### Crystals that contain copper: shear modulus, density of states near the Fermi level and Debye temperature

The table covers 14 crystals that contain copper. For each one it lists the shear modulus, density of states near the Fermi level and Debye temperature, as calculated in the unnamed plane-wave code with PBEsol.

```
crystal              shear modulus (GPa)  DOS within 0.2 eV of the Fermi level (states/eV per atom)  elastic Debye temperature (K)
CuAgGe2 (P-3m1)                     27.8                                                      0.354                            247
CuPdSn2 (P-3m1)                     34.9                                                      0.335                            249
CuAg7 (Fm-3m)                       41.5                                                      0.287                            263
Cu3W4 (P6/mmm)                      65.8                                                      0.816                            285
Al3CuAg (P3m1)                      29.5                                                      0.288                            316
NiCu2Sn (Amm2)                      51.8                                                      0.438                            329
Ti3Co4Cu (R-3m)                     38.4                                                      0.774                            330
Ta4Cu3 (P6/mmm)                     93.0                                                      0.777                            342
NaCu2 (cubic Laves)                 38.2                                                      0.275                            353
ScZnCu (Cmcm)                       43.5                                                      0.581                            354
ZrAlCu2 (Heusler)                   52.1                                                      0.311                            374
CuRuMo2 (Cmmm)                     112.0                                                      0.682                            449
AlCuRu2 (Heusler)                  101.3                                                      1.192                            465
Al2CoCu (Cmme)                      93.2                                                      0.114                            565
```

The highest shear modulus in the table belongs to CuRuMo2, at 112.0 GPa, and the lowest to CuAgGe2, at 27.8 GPa. As a rule, the crystals with a higher shear modulus also have a higher Debye temperature, though the rule is not strict. The tendency does not hold everywhere. Take Cu3W4 and NaCu2: Cu3W4 has the higher shear modulus, 65.8 GPa against 38.2 GPa, but its Debye temperature of 285 K is lower than the 353 K of NaCu2. The mean shear modulus is 32.9 GPa for the 3 crystals that contain silver and 65.8 GPa for all the others. A similar shear modulus does not mean a similar Debye temperature. For Ta4Cu3 the values are 93.0 GPa and 342 K, for Al2CoCu they are 93.2 GPa and 565 K.